### Calculated degree of spin polarisation near the Fermi level, density of states near the Fermi level and net spin moment per atom of crystals of space group Pm-3m that contain carbon

In the following table I have gathered the degree of spin polarisation near the Fermi level, density of states near the Fermi level and net spin moment per atom of 8 crystals of space group Pm-3m that contain carbon, which were obtained from PBE calculations carried out in FLEUR MaX-R8.1.

```json
[
  {"crystal": "Mn3AlC", "degree of spin polarisation (%)": 42.3, "DOS within 0.2 eV of the Fermi level (states/eV per atom)": 0.8, "net moment per atom (μB)": 0.8},
  {"crystal": "Mn3GaC", "degree of spin polarisation (%)": 40.2, "DOS within 0.2 eV of the Fermi level (states/eV per atom)": 0.8, "net moment per atom (μB)": 0.8},
  {"crystal": "CaNi3C", "degree of spin polarisation (%)": 17.1, "DOS within 0.2 eV of the Fermi level (states/eV per atom)": 1.0, "net moment per atom (μB)": 0.1},
  {"crystal": "LiCo3C", "degree of spin polarisation (%)": 80.9, "DOS within 0.2 eV of the Fermi level (states/eV per atom)": 1.0, "net moment per atom (μB)": 0.4},
  {"crystal": "Mn3InC", "degree of spin polarisation (%)": 50.5, "DOS within 0.2 eV of the Fermi level (states/eV per atom)": 1.1, "net moment per atom (μB)": 1.2},
  {"crystal": "Pr3AlC", "degree of spin polarisation (%)": 86.9, "DOS within 0.2 eV of the Fermi level (states/eV per atom)": 5.4, "net moment per atom (μB)": 1.2},
  {"crystal": "Pr3InC", "degree of spin polarisation (%)": 88.6, "DOS within 0.2 eV of the Fermi level (states/eV per atom)": 5.6, "net moment per atom (μB)": 1.3},
  {"crystal": "Pr3CdC", "degree of spin polarisation (%)": 83.5, "DOS within 0.2 eV of the Fermi level (states/eV per atom)": 5.8, "net moment per atom (μB)": 1.5}
]
```

Crystals with a higher density of states near the Fermi level tend to have a higher degree of spin polarisation near the Fermi level as well, although this is a general tendency and not a strict rule. An example that breaks the trend is CaNi3C, whose density of states near the Fermi level of 1.0 states/eV per atom is higher than the 0.8 states/eV per atom of Mn3AlC, but whose degree of spin polarisation near the Fermi level of 17.1 % is lower than the 42.3 % of Mn3AlC.

The 3 crystals that contain praseodymium have a mean degree of spin polarisation near the Fermi level of 86.3 %, compared with 46.2 % for the rest. Moving down the group in Mn3AlC 42.3 %, Mn3GaC 40.2 %, Mn3InC 50.5 %, where only one element is varied, the degree of spin polarisation near the Fermi level does not follow a consistent direction. The degree of spin polarisation near the Fermi level ranges from 17.1 % for CaNi3C, which has the lowest degree of spin polarisation near the Fermi level, up to 88.6 % for Pr3InC, which has the highest degree of spin polarisation near the Fermi level.